We calculated the effective electron mass, minimum direct gap and mean nearest-neighbour distance of 7 crystals that contain hydrogen with r2SCAN+D3(BJ), running the calculations in GPAW 26.7.0. The table gathers the results. One column needs no calculation at all: the mean atomic mass comes straight from the formula.

```
crystal              mean atomic mass (u)  electron mass (mₑ)  minimum direct gap (eV)  mean nearest-neighbour distance (Å)
CsRbH2 (R-3m)                       55.10                 0.5                     2.86                                 3.04
SrGaSiH (P3m1)                      46.61                 0.3                     1.50                                 2.11
Rb2CaH2Cl2 (P4/mmm)                 40.56                 0.9                     4.22                                 2.67
HCl (Cmc2_1)                        18.23                 0.5                     6.48                                 1.31
ScH4NF4 (I4/mcm)                    13.90                 0.6                     6.88                                 1.50
MgH2O2 (P-3m1)                      11.66                 0.5                     5.37                                 1.19
H2O (P4_2nm)                         6.00                 0.5                     6.53                                 0.98
```

There is a tendency here, though not a strict law. A larger mean nearest-neighbour distance generally goes with a higher mean atomic mass. Rb2CaH2Cl2 and SrGaSiH run against this tendency. Rb2CaH2Cl2 has the larger mean nearest-neighbour distance of the two (2.67 Å and 2.11 Å), while its mean atomic mass is lower (40.56 u and 46.61 u). The largest mean nearest-neighbour distance belongs to CsRbH2 (3.04 Å), the smallest to H2O (0.98 Å).